For 15 point defects in crystals that contain lithium we computed the maximum shift of a host atom, maximum gap near the Fermi level and defect formation energy with PBEsol in GPAW, and the results are collected in the table.

```
crystal     crystal structure                                                                 defect  max. shift of a host atom (Å)  max. gap near the Fermi level (eV)  defect formation energy (eV)
Li6BrCl5                 P2/m                             Li vacancy (site 4 of 4), cell of 23 atoms                           0.21                               5.945                           4.6
LiCl                     Immm  Cl vacancy, +1.6% biaxial strain in the (110) plane, cell of 31 atoms                           0.02                               3.962                           4.6
Li6MgCl8                Fm-3m                             Cl vacancy (5-fold site), cell of 29 atoms                           0.15                               3.532                           4.5
LiAlH4                 I4_1/a                                           Li vacancy, cell of 59 atoms                           0.18                               3.457                           3.6
LiGaS2                 Pna2_1                              S vacancy (site 1 of 2), cell of 31 atoms                           0.56                               2.461                           2.7
Li2S             antifluorite                                            S vacancy, cell of 47 atoms                           0.01                               1.846                           4.7
NaLiY2Se4                C2/m                                           Li vacancy, cell of 31 atoms                           0.06                               1.643                           3.1
KLiTe                  P4/nmm  Te vacancy, +1.5% biaxial strain in the (001) plane, cell of 23 atoms                           0.06                               1.359                           3.9
Li3NbTe2S2               Cmm2                                     S-on-Te antisite, cell of 32 atoms                           0.35                               1.192                          -1.2
Li2PdH4                I4/mmm                                       H interstitial, cell of 29 atoms                           0.49                               0.925                           0.9
BaLi3GaTe4              P-43m                                           Li vacancy, cell of 35 atoms                           0.94                               0.847                           1.2
LiGaTe2                 P-4m2                                      Te interstitial, cell of 33 atoms                           1.45                               0.559                           1.1
BaLi4P2              I4_1/amd                                       P interstitial, cell of 29 atoms                           2.26                               0.495                           0.5
LiAgSe                   P2_1                                      Li interstitial, cell of 25 atoms                           1.21                               0.370                          -0.2
LiInTe2                  P3m1                   Te vacancy (next to 1 In and 3 Li), cell of 35 atoms                           0.67                               0.232                           0.8
```

- If you compare two crystals from the table, the one with the higher defect formation energy usually has the smaller maximum shift of a host atom.
- An example that breaks the trend is the Te interstitial in LiGaTe2, which has a higher defect formation energy than the S-on-Te antisite in Li3NbTe2S2 (1.1 eV and -1.2 eV) but a maximum shift of a host atom that is larger (1.45 Å and 0.35 Å).
- The maximum shift of a host atom spans the range from 0.01 Å for the S vacancy in Li2S to 2.26 Å for the P interstitial in BaLi4P2.

All defects here carry no charge. Their energies are given for atoms exchanged with the pure elements.